Band gaps for a set of crystals of space group P6_3mc

For 8 crystals of space group P6_3mc, the band gaps were calculated with TASK using GPAW. The results are given below. All structures were relaxed with r2SCAN before these calculations. Unlike the other columns, the mean atomic mass follows directly from the formula.

| crystal | mean atomic mass (u) | band gap (eV) |
|---|---|---|
| Al2BN3 | 17.80 | 5.703 |
| Sc2BN3 | 23.79 | 2.828 |
| LiBeSb | 45.90 | 1.595 |
| ZnS | 48.72 | 3.840 |
| LiMgSb | 51.00 | 2.279 |
| LiZnSb | 64.69 | 1.283 |
| In4PN3 | 66.53 | 0.419 |
| LiCdSb | 80.37 | 0.969 |

Of the crystals listed, Al2BN3 has the largest band gap (5.703 eV) and In4PN3 the smallest band gap (0.419 eV). Where the band gap is larger, the mean atomic mass is usually lower.

The tendency does not hold for ZnS and Sc2BN3. The band gap of ZnS is larger, 3.840 eV against 2.828 eV, but its mean atomic mass, 48.72 u, is higher than that of Sc2BN3, 23.79 u. For the 4 crystals that contain antimony, the mean band gap is 1.531 eV. For the remaining crystals it is 3.197 eV.